### Calculated lattice parameter b, lattice parameter c and Young's modulus: crystals of space group P-1 that contain bromine

For 8 crystals of space group P-1 that contain bromine, we calculated the lattice parameter b, lattice parameter c and Young's modulus with rVV10, using the unnamed plane-wave code. The results are collected in the table.

```
crystal	b (Å)	c (Å)	Young's modulus (GPa)
SnH22C16Br6N2F2	8.1150	11.0384	9.6
PbH22C16Br6N2F2	8.1759	11.1256	9.9
SnAs2H22C16Br6F2	8.9631	10.6574	10.5
SiH22C16Br6N2F2	8.0621	10.8318	11.7
HgH4C3Br2N	8.2755	10.3305	13.1
H7C14BrN2	8.0133	9.7008	15.0
C4S3Br4	8.1657	8.8358	16.3
H2C9S2Br2N2	7.8004	10.4111	21.6
```

The lattice parameter c ranges from 8.8358 Å for C4S3Br4 to 11.1256 Å for PbH22C16Br6N2F2. Crystals with a larger lattice parameter c tend to have a lower Young's modulus. H2C9S2Br2N2 and H7C14BrN2 go against this tendency. The lattice parameter c is 10.4111 Å for H2C9S2Br2N2 and 9.7008 Å for H7C14BrN2, so it is larger for H2C9S2Br2N2, but the Young's modulus of H2C9S2Br2N2 is higher: 21.6 GPa compared with 15.0 GPa.